Results for crystals that contain iron: maximum atomic spin moment and band gap

The calculations used PBE+U as implemented in SIESTA. They were carried out for 10 crystals that contain iron. The table gives the resulting maximum atomic spin moment and band gap. The geometries come from a prior relaxation with PBE. The mean atomic mass is not a result of the calculations. It follows from the formula.

```
crystal,max. spin moment of an atom (μB),mean atomic mass (u),band gap (eV)
Zr2FeCuO6 (R3),4.16,39.78,0.7
Ca2LaFeO6 (R-3),3.15,37.09,0.8
LiFeAsO4 (Pnma),3.74,28.81,1.2
Li4MnFe3As4O16 (Pm),4.69,28.78,1.2
Li2MnFeAs2O8 (Pmc2_1),4.70,28.75,1.2
Li4Mn3FeAs4O16 (Pm),4.70,28.72,1.3
LiFeC2O6 (R32),4.22,18.28,1.6
K2FeAgF6 (Fm-3m),4.34,35.59,1.8
ScFeBi2O6 (R3),4.23,61.48,2.2
YFeO3 (R-3c),4.03,38.55,2.4
```

- Sorted by band gap, the table starts with Zr2FeCuO6 at 0.7 eV. It ends with YFeO3 at 2.4 eV.
- Sorting the crystals by maximum atomic spin moment does not put them in any clear order of band gap.
- Zr2FeCuO6 and LiFeC2O6 have nearly the same maximum atomic spin moment, 4.16 μB and 4.22 μB. Their band gaps differ clearly, 0.7 eV against 1.6 eV.